**Change in volume per atom, maximum gap near the Fermi level and distance to the site's neighbours of point defects in crystals that contain arsenic**

For 9 point defects in crystals that contain arsenic, the change in volume per atom, maximum gap near the Fermi level and distance to the site's neighbours were calculated with PBEsol using VASP 6.6.1, and the results are collected in the table below.

\begin{tabular}{lrrrrr}
\hline
crystal & crystal structure & defect & change in volume (\%) & max. gap near the Fermi level (eV) & mean distance to neighbours (Å) \\
\hline
Ga2InAs2P & Imm2 & 10\% S & 0.46 & 0.40 & 2.518 \\
Mg2AsCl & P3m1 & Se-doped, −1.2\% biaxial strain in the (0001) plane, cell of 36 atoms & 1.06 & 1.10 & 2.506 \\
Al3As2P & P3m1 & Te-doped, +1.2\% biaxial strain in the (0001) plane, cell of 24 atoms & 0.99 & 0.84 & 2.714 \\
GaAlAs2 & P-4m2 & In-doped, cell of 32 atoms & 1.36 & 0.96 & 2.604 \\
Ga2InAsP2 & Imm2 & Si-doped, cell of 30 atoms & -0.33 & 0.55 & 2.462 \\
Ga2AsP & P-4m2 & 12.5\% Si, +1\% biaxial strain in the (001) plane & -0.55 & 0.54 & 2.371 \\
AlInAsP & R3m & Sn-doped, cell of 28 atoms & 0.48 & 0.95 & 2.588 \\
AlIn4As5 & I-4m2 & 25\% Mg & -1.00 & 0.31 & 2.638 \\
BAs & zinc blende & Zn-doped, cell of 32 atoms & 3.09 & 0.89 & 2.287 \\
\hline
\end{tabular}

The maximum gap near the Fermi level ranges from 0.31 eV for AlIn4As5 with 25% Mg up to 1.10 eV for Se-doped Mg2AsCl. The change in volume per atom and the maximum gap near the Fermi level broadly rise together: entries whose change in volume per atom is larger mostly have a maximum gap near the Fermi level that is larger too. Zn-doped BAs and Se-doped Mg2AsCl illustrate an exception: the change in volume per atom of Zn-doped BAs (3.09 %) is larger than that of Se-doped Mg2AsCl (1.06 %), but the maximum gap near the Fermi level of Zn-doped BAs (0.89 eV) is smaller than that of Se-doped Mg2AsCl (1.10 eV). Among the crystals that contain indium, 4 in all, the mean maximum gap near the Fermi level comes to 0.55 eV, whereas the other entries give a mean of 0.87 eV.